The table holds 15 crystals of space group P4mm that contain carbon. It lists their density and volume per atom. The unnamed code was used to compute these with r2SCAN. Unlike the other values, the mean atomic mass is not computed. It comes from the formula alone.

| crystal | density (g/cm³) | mean atomic mass (u) | volume per atom (Å³) |
|---|---|---|---|
| Ti3VCN3 | 5.482 | 31 | 9.41 |
| KTi2PC | 2.678 | 36 | 22.06 |
| Ti3NbCN3 | 6.041 | 36 | 9.98 |
| Ti2Nb2CN3 | 6.762 | 42 | 10.30 |
| TiMoCN | 7.046 | 42 | 10.01 |
| Nb2Si2CN | 6.424 | 45 | 11.55 |
| RbTi2PC | 3.201 | 45 | 23.26 |
| HfTi3CN3 | 7.587 | 47 | 10.29 |
| Nb2Cr2CN | 7.728 | 53 | 11.31 |
| Zr2Nb2CN3 | 7.579 | 53 | 11.57 |
| HfTiCN | 9.477 | 63 | 11.06 |
| Ti2HgC2 | 6.281 | 64 | 16.94 |
| Hf2Nb2CN3 | 10.875 | 75 | 11.39 |
| Cd2AgCCl | 6.814 | 76 | 18.53 |
| Nb2W2CN | 12.598 | 97 | 12.73 |

The density ranges from 2.678 g/cm³ to 12.598 g/cm³. The low end is KTi2PC. The high end is Nb2W2CN. Crystals with a higher mean atomic mass mostly have a higher density as well. This is a tendency, not a strict rule. Compare Ti2HgC2 with TiMoCN. The mean atomic mass is higher for Ti2HgC2, at 64 u against 42 u. The density of Ti2HgC2, 6.281 g/cm³, is nevertheless lower than that of TiMoCN, 7.046 g/cm³. The atoms of Ti2HgC2 are heavier than those of TiMoCN. Yet Ti2HgC2 is the less dense of the two. Its atoms take up more room, with 16.94 Å³ per atom against 10.01 Å³. Density is the mean atomic mass over the volume per atom. So the larger volume explains the result. Another exception follows from Cd2AgCCl and Nb2Cr2CN. For Cd2AgCCl, the mean atomic mass is 76 u. For Nb2Cr2CN, it is 53 u. So Cd2AgCCl has the higher mean atomic mass. The density of Cd2AgCCl, however, is lower: 6.814 g/cm³ against 7.728 g/cm³. Why is Cd2AgCCl less dense than Nb2Cr2CN despite its heavier atoms? The answer is the volume per atom. It is 18.53 Å³ for Cd2AgCCl and 11.31 Å³ for Nb2Cr2CN. Density is the mean atomic mass over this volume. The volume difference is the whole reason. Compare Hf2Nb2CN3 with Cd2AgCCl. Their mean atomic masses are close, 75 u and 76 u. Their densities are not, 10.875 g/cm³ and 6.814 g/cm³.

Calculations of this kind do not show whether all of these crystals can be made. Some exist only on paper.